## Results for crystals of space group Pm-3n: elastic constant C44, elastic constant C12 and entropy at 298 K

For 13 crystals of space group Pm-3n, the elastic constant C44, elastic constant C12 and entropy at 298 K were calculated with PET-OMAD-S in UPET. The results are given below.

| crystal | C44 (GPa) | C12 (GPa) | entropy at 298 K (J/(K·mol of atoms)) |
|---|---|---|---|
| Ti3Hg | 65.88 | 67 | 31.6 |
| Al3Pt | 54.88 | 90 | 33.3 |
| Nb3Sb | 72.45 | 98 | 32.9 |
| V3Sb | 73.28 | 107 | 26.6 |
| Nb3Rh | 57.76 | 114 | 36.4 |
| V3Au | 51.75 | 123 | 30.9 |
| GaMo3 | 102.08 | 124 | 28.3 |
| Mo3Ge | 99.62 | 125 | 28.2 |
| V3Si | 80.63 | 125 | 23.5 |
| V3Sn | 33.89 | 125 | 29.5 |
| Cr3Si | 144.31 | 126 | 19.6 |
| Mo3Si | 114.07 | 128 | 24.5 |
| V3Pt | 86.09 | 138 | 28.9 |

There is an inverse tendency: where the entropy at 298 K is higher, the elastic constant C12 is usually lower. One exception is V3Sn compared with V3Sb. Its entropy at 298 K of 29.5 J/(K·mol of atoms) exceeds the 26.6 J/(K·mol of atoms) of V3Sb, while its elastic constant C12 of 125 GPa is higher than the 107 GPa of V3Sb.

A further case concerns V3Pt and V3Si. Here V3Pt has the higher entropy at 298 K, 28.9 J/(K·mol of atoms) against 23.5 J/(K·mol of atoms) for V3Si, and its elastic constant C12 (138 GPa) is still higher than that of V3Si (125 GPa). Across the table, V3Pt is at the top end of the elastic constant C12 range with 138 GPa, and Ti3Hg is at the bottom end with 67 GPa.